Below are 6 crystals of space group P4/nmm that contain sulfur. Their bulk modulus, shear modulus, transverse speed of sound and lattice parameter a were calculated using PBEsol as implemented in the unnamed plane-wave code.

| crystal | bulk modulus (GPa) | shear modulus (GPa) | transverse speed of sound (km/s) | a (Å) |
|---|---|---|---|---|
| In2SeS | 61.8 | 19.5 | 1.8 | 4.046 |
| ThSbS | 93.8 | 49.3 | 2.4 | 4.139 |
| ThSO | 147.2 | 70.2 | 2.8 | 3.936 |
| TiS | 102.0 | 52.2 | 3.4 | 3.332 |
| HfSiS | 146.7 | 99.4 | 3.5 | 3.502 |
| ZrSiS | 141.3 | 95.0 | 4.3 | 3.522 |

Crystals with a higher shear modulus tend to have a higher transverse speed of sound as well. Not every pair fits. ThSO has a shear modulus of 70.2 GPa and TiS one of 52.2 GPa, yet the transverse speed of sound of ThSO (2.8 km/s) is lower than that of TiS (3.4 km/s).